# Elastic constant C44, longitudinal speed of sound, elastic constant C12 and density for crystals that contain aluminium

Each of the 6 crystals that contain aluminium below appears with its elastic constant C44, longitudinal speed of sound, elastic constant C12 and density, computed with HSE06 in VASP.

| crystal | structure | C44 (GPa) | longitudinal speed of sound (km/s) | C12 (GPa) | density (g/cm³) |
|---|---|---|---|---|---|
| Al4GaSb2As3 | I-4m2 | 49.70 | 5.287 | 24.41 | 4.25 |
| AlCuSe2 | I-42d | 41.40 | 4.844 | 58.25 | 4.71 |
| Al4GaAs3N2 | I-4m2 | 67.32 | 6.681 | 59.61 | 4.18 |
| Ca2NbAlO6 | Fm-3m | 113.83 | 8.863 | 117.03 | 4.38 |
| AlN | wurtzite | 123.25 | 10.903 | 142.87 | 3.28 |
| Al4CN2O | I-42m | 161.42 | 10.295 | 159.77 | 3.16 |

At 4.71 g/cm³, the density of AlCuSe2 is the highest in the table, while Al4CN2O has the lowest, 3.16 g/cm³. Where the elastic constant C44 is higher, the density is in most cases lower. This does not hold for Ca2NbAlO6 and Al4GaSb2As3. The elastic constant C44 of Ca2NbAlO6 is higher (113.83 GPa against 49.70 GPa), while its density is higher (4.38 g/cm³ against 4.25 g/cm³). Taking only the 3 crystals that contain nitrogen, the mean density comes to 3.54 g/cm³. The remaining crystals give 4.45 g/cm³.